Computed effective hole mass, band gap and volume per atom for crystals that contain sulfur

For 10 crystals that contain sulfur, the effective hole mass, band gap and volume per atom were calculated with rSCAN, using GPAW. The results are given in the following table.

```
crystal	structure	hole mass (mₑ)	band gap (eV)	volume per atom (Å³)
SiS2	I-42d	1.13	3.492	22.3
TaCu3S4	P-43m	0.82	2.079	20.8
Cu3SbS4	I-43m	1.49	0.536	17.9
Li2GeS3	Cmc2_1	0.72	2.788	20.5
GaAuS2	I-42d	0.19	0.345	21.4
ZnS	zinc blende	0.40	2.720	19.4
Li3SbS4	I-43m	0.76	2.340	20.1
Ag2GeS3	Cmc2_1	0.95	0.883	22.3
KInS2	R-3m	0.71	2.492	23.8
LiGaS2	I-42d	0.63	3.541	20.1
```

For these crystals, the volume per atom was not a useful guide to the effective hole mass, as the two showed no clear relation. Among these crystals, Cu3SbS4 had the smallest volume per atom (17.9 Å³) and KInS2 the largest (23.8 Å³).